We computed the Fermi velocity, volume per atom and formation energy of 7 crystals of three elements with LDA in VASP 6.6.1. The values are listed below. With LDA, volumes tend to come out slightly smaller than measured, which makes the densities slightly too high.

```
crystal	mean Fermi velocity (×10⁵ m/s)	volume per atom (Å³)	formation energy (eV/atom)
FePdB2 (Amm2)	2.71	8.78	-0.191
Al2PdRu (P4/mmm)	7.73	13.29	-0.872
NiPtMo2 (Pmmm)	3.65	13.66	-0.181
Sn2CO (R-3m)	6.18	14.17	0.096
AlCu2Sn (P-6m2)	10.87	16.13	-0.064
ReTeSe (R3m)	3.39	21.34	0.054
In2SbP (R-3m)	8.18	23.28	-0.022
```

In most cases, a larger volume per atom goes together with a higher formation energy. In2SbP is an exception to this trend: its volume per atom is larger than that of Sn2CO (23.28 Å³ against 14.17 Å³), yet its formation energy is lower (-0.022 eV/atom against 0.096 eV/atom).